We calculated volume per atom and minimum direct gap for 13 crystals of four elements with rev-vdW-DF2 in VASP, and the results are collected in the table below.

```
crystal	volume per atom (Å³)	minimum direct gap (eV)
AlInBN3 (Cmcm)	11.10	1.213
CdMoSO6 (P-42_1m)	13.28	2.583
CuSn2SbF8 (P4mm)	14.71	1.669
InBAsN (Amm2)	19.79	0.755
Mo4TeSe4S3 (Pm)	20.00	1.144
W3TeSe2S3 (Cm)	20.09	1.155
GeSn3Se4S4 (P-3m1)	23.71	0.346
Ga4TeSeS2 (Cm)	24.73	0.788
Ga5In3Se6S2 (P3m1)	25.99	0.562
SnPb4SeS4 (R3m)	26.64	0.180
ScSb3Te2Se4 (Cm)	28.12	0.794
Pb4Bi2Te2S5 (R-3m)	28.49	0.356
SnBi2Sb2Te7 (P3m1)	33.40	0.153
```

For minimum direct gap, the range runs from 0.153 eV for SnBi2Sb2Te7 up to 2.583 eV for CdMoSO6. Sorting by volume per atom mostly sorts by minimum direct gap in reverse: crystals with a larger volume per atom generally show a smaller minimum direct gap. ScSb3Te2Se4 goes against this: its volume per atom is larger than that of GeSn3Se4S4 (28.12 Å³ against 23.71 Å³), yet its minimum direct gap is larger (0.794 eV against 0.346 eV).